Minimum direct gap, mean nearest-neighbour distance, surface energy and ionisation energy of films with (100) faces

The table below lists minimum direct gap, mean nearest-neighbour distance, surface energy and ionisation energy for 13 films with (100) faces, calculated with PBEsol in the unnamed code.

| crystal | crystal structure | film | minimum direct gap (eV) | mean nearest-neighbour distance (Å) | surface energy (J/m²) | ionisation energy (eV) |
|---|---|---|---|---|---|---|
| Sr5TeSe4(100) | I4/m | 9.9 Å | 2.261 | 3.004 | 0.533 | 4.42 |
| Ga2InAs3(100) | Imm2 | 6.1 Å | 0.768 | 2.474 | 0.660 | 4.97 |
| AlIn2Cu3O6(100) | C2/m | 15.2 Å | 0.710 | 1.882 | 1.239 | 5.01 |
| Cd5Te3Se2(100) | I-4m2 | 6.7 Å | 1.244 | 2.671 | 0.311 | 5.29 |
| Zn4BeTe2Se3(100) | Imm2 | 8.1 Å | 1.738 | 2.394 | 0.354 | 5.31 |
| Zn5TeSe4(100) | I-4m2 | 8.1 Å | 1.595 | 2.416 | 0.375 | 5.35 |
| Ca2SnO4(100) | Pbam | 11.5 Å | 1.897 | 2.129 | 1.599 | 5.64 |
| GaAlN2(100) | P-4m2 | 14.1 Å | 2.272 | 1.887 | 2.175 | 5.72 |
| SrBiIO2(100) | Cmcm | 5.9 Å | 2.629 | 2.434 | 0.741 | 6.36 |
| Sc2O3(100) | C2/m | 5.6 Å | 3.806 | 2.021 | 0.924 | 6.39 |
| LaTaO4(100) | I-4m2 | 4.0 Å | 4.526 | 1.967 | 0.483 | 6.62 |
| TiO2(100) | Pbcn | 11.3 Å | 2.492 | 1.844 | 1.312 | 7.77 |
| SnSiO4(100) | I-4 | 10.5 Å | 2.596 | 1.694 | 0.621 | 7.99 |

The minimum direct gap is largest for LaTaO4(100), with 4.526 eV, and smallest for AlIn2Cu3O6(100), with 0.710 eV. In most pairs of crystals, the one with the higher ionisation energy also has the larger minimum direct gap. For Cd5Te3Se2(100) and Sr5TeSe4(100) the order is different: Cd5Te3Se2(100) has the higher ionisation energy (5.29 eV versus 4.42 eV), while its minimum direct gap (1.244 eV) is smaller than that of Sr5TeSe4(100) (2.261 eV).